Table of volume per atom and density for crystals with the rock-salt structure

For 9 crystals with the rock-salt structure I computed volume per atom and density at the BLYP+D3(BJ) level in VASP. The table gives the values. I did not calculate the mean atomic mass. It is taken from the formula of each crystal.

```
crystal  volume per atom (Å³)  density (g/cm³)  mean atomic mass (u)
TaN                     10.66             15.2                 97.48
CoO                      9.34              6.7                 37.47
VH                       7.14              6.0                 25.98
ZrB                     14.34              5.9                 51.02
CdS                     20.32              5.9                 72.23
SrO                     17.09              5.0                 51.81
MnS                     15.82              4.6                 43.50
MgO                      9.06              3.7                 20.15
CaO                     13.58              3.4                 28.04
```

In most cases I see a higher mean atomic mass go along with a larger volume per atom. An exception is MnS: its volume per atom (15.82 Å³) is larger than that of TaN (10.66 Å³), yet its mean atomic mass (43.50 u) is lower than that of TaN (97.48 u). I find the largest volume per atom for CdS (20.32 Å³) and the smallest for VH (7.14 Å³).